### Table of maximum atomic spin moment, formation energy, volume per atom and band gap on the k-point mesh for crystals of four elements

Maximum atomic spin moment, formation energy, volume per atom and band gap on the k-point mesh, calculated with PBE+U in VASP, for 11 crystals of four elements. Values are below. Zero stands for any gap under 0.1 eV.

| crystal | max. spin moment of an atom (μB) | formation energy (eV/atom) | volume per atom (Å³) | gap on the k-point mesh (eV) |
|---|---|---|---|---|
| Zn4CrInO7 (P6_3/mmc) | 3.02 | −1.87 | 12.40 | 0.00 |
| La5Gd3Ir2Pb2 (F-43m) | 6.97 | −0.52 | 30.41 | 0.00 |
| Sr2InFeO5 (Ima2) | 4.21 | −2.45 | 14.66 | 1.29 |
| K2MnCrF8 (P2_1/c) | 3.84 | −3.04 | 14.96 | 1.68 |
| Ba3Nb2MnO9 (P-3m1) | 4.59 | −3.16 | 14.54 | 1.71 |
| Gd8TeS3O8 (P4/mmm) | 6.85 | −3.33 | 18.49 | 1.35 |
| CaCo3Pt4O12 (Im-3) | 2.63 | −1.27 | 11.08 | 0.40 |
| TiCrAg2O4 (Imma) | 3.75 | −1.69 | 12.67 | 0.00 |
| LiMn3Co2O8 (Cm) | 3.86 | −1.83 | 10.64 | 0.42 |
| EuYNi2B8 (I4/mmm) | 6.62 | −0.48 | 10.36 | 0.00 |
| K4VNi2O6 (C2/m) | 0.94 | −1.56 | 17.09 | 1.14 |

EuYNi2B8 has the highest formation energy in the table, −0.48 eV/atom. Gd8TeS3O8 has the lowest, −3.33 eV/atom. Trend: larger band gap on the k-point mesh, lower formation energy. It holds for most rows, not all. K4VNi2O6 is an exception with respect to Zn4CrInO7. Its band gap on the k-point mesh is larger (1.14 eV against 0.00 eV), but its formation energy is higher (−1.56 eV/atom against −1.87 eV/atom). Same for CaCo3Pt4O12 and TiCrAg2O4. CaCo3Pt4O12 has the larger band gap on the k-point mesh, 0.40 eV against 0.00 eV. Its formation energy of −1.27 eV/atom is still higher than the −1.69 eV/atom of TiCrAg2O4. Of these crystals, 3 contain manganese. Their formation energies average −2.68 eV/atom, against −1.65 eV/atom for the others.